**The formation energy, density and lattice parameter a of crystals with the half-Heusler structure, calculated**

Calculated values of formation energy, density and lattice parameter a follow for 16 crystals with the half-Heusler structure. Method: PBEsol. Program: Quantum ESPRESSO 7.5.

| crystal | formation energy (eV/atom) | density (g/cm³) | a (Å) |
|---|---|---|---|
| SrHF | -2.2765 | 3.7 | 5.759 |
| ScRhTe | -1.0854 | 7.5 | 6.241 |
| ScPdAs | -1.0627 | 6.8 | 6.056 |
| CsKTe | -0.9881 | 3.3 | 8.476 |
| ZrIrAs | -0.9161 | 10.5 | 6.090 |
| TiNiSi | -0.8118 | 5.3 | 5.516 |
| LiAgTe | -0.5287 | 5.9 | 6.503 |
| NaAgO | -0.4859 | 5.6 | 5.592 |
| CaHgBi | -0.4686 | 8.2 | 7.134 |
| HfCoBi | -0.3959 | 12.9 | 6.121 |
| AlCuPt | -0.2487 | 10.3 | 5.684 |
| RuMoSi | -0.2443 | 7.9 | 5.753 |
| VNiSb | -0.1077 | 7.8 | 5.815 |
| MnCoSe | -0.0498 | 7.6 | 5.527 |
| NiIrSi | -0.0023 | 11.2 | 5.489 |
| CuPtIr | 0.6197 | 16.5 | 5.661 |

The lowest formation energy is that of SrHF, -2.2765 eV/atom. The highest is that of CuPtIr, 0.6197 eV/atom. As a rule, though with exceptions, a crystal with a higher formation energy here also has a higher density.

One exception: MnCoSe has a higher formation energy than ZrIrAs, -0.0498 eV/atom against -0.9161 eV/atom, but a lower density, 7.6 g/cm³ against 10.5 g/cm³. TiNiSi is another exception. It has the higher formation energy (-0.8118 eV/atom against -1.0854 eV/atom for ScRhTe), yet its density is lower, at 5.3 g/cm³ against 7.5 g/cm³. Taking the 3 crystals that contain iridium, the formation energy averages -0.0996 eV/atom, against -0.6734 eV/atom for the remainder.